### Band gap and formation energy of crystals of space group Pm that contain gallium

The table lists the band gap and formation energy of 11 crystals of space group Pm that contain gallium, calculated with PBEsol in GPAW 26.7.0. Mean atomic masses come from the formulas, not from the calculations.

| crystal | band gap (eV) | mean atomic mass (u) | formation energy (eV/atom) |
|---|---|---|---|
| Ga2Au2Bi3Sb | 0.0 | 160 | -0.012 |
| Ga2In2Bi3Sb | 0.0 | 140 | 0.020 |
| GaIn2TlSb4 | 0.0 | 124 | -0.028 |
| GaIn2BSb4 | 0.0 | 100 | 0.122 |
| Al4Ga5InSb10 | 0.2 | 89 | -0.113 |
| Al3Ga2InSb6 | 0.6 | 89 | -0.111 |
| Al5GaSb5As | 0.4 | 74 | -0.155 |
| GaAgSeS | 0.0 | 72 | -0.285 |
| Al2GaInSe6 | 0.8 | 71 | -0.628 |
| AlGa | 0.0 | 48 | 0.014 |
| Al2GaInS6 | 1.4 | 43 | -0.799 |

The formation energy is highest for GaIn2BSb4 (0.122 eV/atom) and lowest for Al2GaInS6 (-0.799 eV/atom). Across the table, the formation energy tends to be lower in crystals whose band gap is larger.

Compare Al3Ga2InSb6 and GaAgSeS: the band gap is 0.6 eV for Al3Ga2InSb6 and 0.0 eV for GaAgSeS, while the formation energy is -0.111 eV/atom and -0.285 eV/atom. So the crystal with the larger band gap here has the higher formation energy. Averaged over the 7 crystals that contain antimony, the formation energy is -0.040 eV/atom. For the rest it is -0.424 eV/atom.